The volume per atom and maximum atomic spin moment of 10 crystals of space group Fd-3m were obtained from PBE+U calculations performed with VASP and are collected in the table.

| crystal | volume per atom (Å³) | max. spin moment of an atom (μB) |
|---|---|---|
| V2Bi2O7 | 12.60 | 1.1 |
| Mg2Co2OF6 | 11.50 | 2.8 |
| Mn2Sn2O7 | 12.22 | 4.4 |
| Mn2Ir2O7 | 11.47 | 4.5 |
| Mn2Zn2OF6 | 12.49 | 4.7 |
| Gd2Pt2O7 | 12.67 | 6.8 |
| Gd2Ti2O7 | 12.29 | 6.8 |
| Gd2Zr2O7 | 13.70 | 6.8 |
| Gd2Hf2O7 | 13.51 | 6.8 |
| Gd3Cu2Au | 22.40 | 7.1 |

The extremes of the maximum atomic spin moment are given by Gd3Cu2Au with 7.1 μB at the upper end and by V2Bi2O7 with 1.1 μB at the lower end. The volume per atom and the maximum atomic spin moment are found to rise together in most cases. V2Bi2O7 goes against this: its volume per atom is larger than that of Mn2Ir2O7 (12.60 Å³ against 11.47 Å³), yet its maximum atomic spin moment is smaller (1.1 μB against 4.5 μB). Averaged over the 5 crystals that contain gadolinium, the maximum atomic spin moment is 6.9 μB. For the remaining crystals, the average is 3.5 μB.